**Band gap and minimum optical phonon frequency across crystals that contain strontium**

The table lists band gap and minimum optical phonon frequency for 9 crystals that contain strontium. All values were calculated with r2SCAN in VASP.

```
crystal,band gap (eV),min. optical phonon at Γ (cm⁻¹)
SrAlSi (P-6m2),0.0,121
SrMoO3 (cubic perovskite),0.0,115
SrPbPBr (Pmm2),0.3,-27
SrS2 (Immm),0.9,117
Sr3Si2As4 (C2/c),1.2,58
SrMg2N2 (P-3m1),2.4,140
Sr2TiO4 (I4/mmm),2.4,118
BaSrO2 (P4/mmm),2.6,-53
SrLaAlO4 (I4mm),3.5,123
```

Knowing the minimum optical phonon frequency of a crystal here does not help to guess its band gap. 4 crystals here contain oxygen. Their mean band gap is 2.1 eV. For the others, it is 1.0 eV.

The table lists phonon frequencies. Negative numbers here mark imaginary frequencies. These show that the structure is unstable in this form.